Computed values of volume per atom, band gap and density for crystals that contain silicon

Listed below are 7 crystals that contain silicon with their volume per atom, band gap and density. The values were calculated in VASP 6.6.1 at the RPBE level. The mean atomic mass in the table was not a result of the calculations but followed from the formula.

| crystal | structure | volume per atom (Å³) | band gap (eV) | density (g/cm³) | mean atomic mass (u) |
|---|---|---|---|---|---|
| PtSi | Pnma | 15.6 | 0.000 | 11.9 | 111.58 |
| RuSi2 | fluorite | 15.5 | 0.000 | 5.6 | 52.41 |
| Ir2SiGe | Pmn2_1 | 15.5 | 0.000 | 13.0 | 121.29 |
| HfSiO4 | P-3m1 | 23.0 | 3.964 | 3.3 | 45.10 |
| SiGe | P3m1 | 22.6 | 0.199 | 3.7 | 50.36 |
| Si22GeSn | P1 | 21.5 | 0.582 | 2.6 | 33.72 |
| TiSiC2 | P3m1 | 12.1 | 0.856 | 3.4 | 24.99 |

In most cases, a higher mean atomic mass went with a smaller band gap. One counterexample was HfSiO4, whose mean atomic mass of 45.10 u was higher than that of Si22GeSn, at 33.72 u. Its band gap, 3.964 eV, was nevertheless larger than the 0.582 eV found for Si22GeSn.